Calculated maximum zone-centre phonon frequency without LO shift, density of states near the Fermi level and minimum optical phonon frequency for crystals of space group Cmmm

Calculated maximum zone-centre phonon frequency without LO shift, density of states near the Fermi level and minimum optical phonon frequency of 7 crystals of space group Cmmm (r2SCAN, VASP 6.6.1).

| crystal | max. phonon at Γ, no LO shift (cm⁻¹) | DOS within 0.2 eV of the Fermi level (states/eV per atom) | min. optical phonon at Γ (cm⁻¹) |
|---|---|---|---|
| NbRe | 240.6 | 0.53 | 153 |
| TaW | 194.3 | 0.73 | 143 |
| Ti2AlGa | 349.6 | 0.73 | 132 |
| WMo3 | 262.2 | 0.54 | 105 |
| Al3Pd5 | 358.6 | 0.33 | 49 |
| TaAl3 | 361.3 | 0.45 | 47 |
| Al3Pt5 | 374.3 | 0.29 | 42 |

Averaged over the 4 crystals that contain aluminium, the density of states near the Fermi level is 0.45 states/eV per atom. Over the others it is 0.60 states/eV per atom. A higher maximum zone-centre phonon frequency without LO shift tends to go with a lower density of states near the Fermi level, with some exceptions. The trend does not hold for Ti2AlGa and NbRe. Ti2AlGa has the higher maximum zone-centre phonon frequency without LO shift, 349.6 cm⁻¹ against 240.6 cm⁻¹, but its density of states near the Fermi level is higher, 0.73 states/eV per atom against 0.53 states/eV per atom.